Calculated lattice parameter a, density of states near the Fermi level, phonon-limited resistivity at 300 K and elastic constant C33 for crystals of space group I-4m2 that contain nitrogen

Using PBEsol in the unnamed plane-wave code, we calculated the lattice parameter a, density of states near the Fermi level, phonon-limited resistivity at 300 K and elastic constant C33 of 9 crystals of space group I-4m2 that contain nitrogen, which the table below summarizes.

```json
[
  {"crystal": "Zr2HfNbN4", "a (Å)": 4.4963, "DOS within 0.2 eV of the Fermi level (states/eV per atom)": 0.38, "resistivity from phonons at 300 K (μΩ cm)": 25.7, "C33 (GPa)": 634.5},
  {"crystal": "ZrHf2TaN4", "a (Å)": 4.4796, "DOS within 0.2 eV of the Fermi level (states/eV per atom)": 0.35, "resistivity from phonons at 300 K (μΩ cm)": 23.0, "C33 (GPa)": 666.2},
  {"crystal": "Zr2HfTiN4", "a (Å)": 4.4746, "DOS within 0.2 eV of the Fermi level (states/eV per atom)": 0.36, "resistivity from phonons at 300 K (μΩ cm)": 18.7, "C33 (GPa)": 598.9},
  {"crystal": "Zr2HfAlN4", "a (Å)": 4.4707, "DOS within 0.2 eV of the Fermi level (states/eV per atom)": 0.20, "resistivity from phonons at 300 K (μΩ cm)": 15.1, "C33 (GPa)": 578.3},
  {"crystal": "ZrHfTi2N4", "a (Å)": 4.3944, "DOS within 0.2 eV of the Fermi level (states/eV per atom)": 0.39, "resistivity from phonons at 300 K (μΩ cm)": 20.8, "C33 (GPa)": 595.7},
  {"crystal": "Nb4CN2", "a (Å)": 4.3787, "DOS within 0.2 eV of the Fermi level (states/eV per atom)": 0.47, "resistivity from phonons at 300 K (μΩ cm)": 37.4, "C33 (GPa)": 569.8},
  {"crystal": "Ta2Mo2CN", "a (Å)": 4.3337, "DOS within 0.2 eV of the Fermi level (states/eV per atom)": 0.45, "resistivity from phonons at 300 K (μΩ cm)": 28.0, "C33 (GPa)": 430.7},
  {"crystal": "TiMoN", "a (Å)": 4.2023, "DOS within 0.2 eV of the Fermi level (states/eV per atom)": 0.55, "resistivity from phonons at 300 K (μΩ cm)": 51.2, "C33 (GPa)": 291.3},
  {"crystal": "Ti2Mo2CN", "a (Å)": 4.1977, "DOS within 0.2 eV of the Fermi level (states/eV per atom)": 0.80, "resistivity from phonons at 300 K (μΩ cm)": 78.8, "C33 (GPa)": 233.3}
]
```

Crystals with a higher elastic constant C33 tend to have a larger lattice parameter a as well. ZrHf2TaN4 departs from this trend. Its elastic constant C33 is higher than that of Zr2HfNbN4 (666.2 GPa against 634.5 GPa), yet its lattice parameter a is smaller (4.4796 Å against 4.4963 Å). The highest elastic constant C33 in the set belongs to ZrHf2TaN4, at 666.2 GPa, while Ti2Mo2CN has the lowest elastic constant C33, at 233.3 GPa. The mean elastic constant C33 is 318.4 GPa among the 3 crystals that contain molybdenum and 607.2 GPa among the rest.